Values of density and formation energy for crystals that contain indium

The following 14 crystals that contain indium are shown with density and formation energy. The calculations used PET-MAD-S 1.6+D3(BJ) and were run in UPET 0.3.1. The mean atomic mass is fixed by the formula. It is not an output of the calculations.

| crystal | structure | density (g/cm³) | formation energy (eV/atom) | mean atomic mass (u) |
|---|---|---|---|---|
| Sc2Al2InN5 | C2/m | 5.34 | -1.4510 | 32.9 |
| Sc5In3N8 | Cmm2 | 6.07 | -1.4371 | 42.6 |
| Al5InN6 | R3 | 4.17 | -1.4062 | 27.8 |
| YSc2In2N5 | Imm2 | 6.41 | -1.3117 | 47.8 |
| Al3GaIn2N6 | P31c | 5.32 | -0.9385 | 38.7 |
| AlIn2BN4 | I-4 | 6.10 | -0.6388 | 40.4 |
| Ga7InN8 | P3m1 | 6.31 | -0.6188 | 44.7 |
| In2HgSe4 | I-4 | 6.18 | -0.5896 | 106.6 |
| GaInTeSe | R3m | 5.47 | -0.5482 | 97.8 |
| GaIn2As3 | Imm2 | 5.57 | -0.3814 | 87.4 |
| In5AsP4 | R3m | 4.96 | -0.3598 | 77.3 |
| AlGaInBP4 | Cm | 3.80 | -0.3152 | 43.3 |
| GaInSbAs | R3m | 5.62 | -0.2982 | 95.3 |
| InAlSb2 | F-43m | 5.06 | -0.1999 | 96.3 |

Where the formation energy is higher, the mean atomic mass is mostly higher as well. An exception is AlGaInBP4. It has a higher formation energy than In2HgSe4 (-0.3152 eV/atom and -0.5896 eV/atom), yet a lower mean atomic mass (43.3 u and 106.6 u).